Calculated data: density of states near the Fermi level and substitution energy of 10 zinc-doped crystals. Method: r2SCAN. Program: VASP.

```
crystal      crystal structure                      defect  DOS within 0.4 eV of the Fermi level (states/eV per atom)  substitution energy (eV)
LuInAu2                Heusler  Zn-doped, cell of 32 atoms                                                       0.32                     0.772
Li2InNi                  F-43m  Zn-doped, cell of 32 atoms                                                       0.44                    -0.331
Ti2Ga                 P6_3/mmc  Zn-doped, cell of 36 atoms                                                       1.00                     1.005
Al3Co                   P4/mmm  Zn-doped, cell of 32 atoms                                                       0.44                     1.402
CuAu3               Cu3Au type  Zn-doped, cell of 32 atoms                                                       0.28                    -0.436
Ni2Pt2SiGe3                 Pm  Zn-doped, cell of 32 atoms                                                       0.33                     1.996
CuAu                    P4/mmm  Zn-doped, cell of 32 atoms                                                       0.27                    -0.360
Nb2AlC                P6_3/mmc  Zn-doped, cell of 32 atoms                                                       0.35                     0.698
HgPt3               Cu3Au type  Zn-doped, cell of 32 atoms                                                       0.83                    -1.527
Y2AlSi2                   Immm  Zn-doped, cell of 35 atoms                                                       0.45                     0.987
```

No clear trend connects density of states near the Fermi level with substitution energy for these crystals. Zn-doped Ti2Ga has the highest density of states near the Fermi level in the table, 1.00 states/eV per atom. Zn-doped CuAu has the lowest density of states near the Fermi level, 0.27 states/eV per atom. Defect energies are for neutral defects, with atoms exchanged with the pure elements.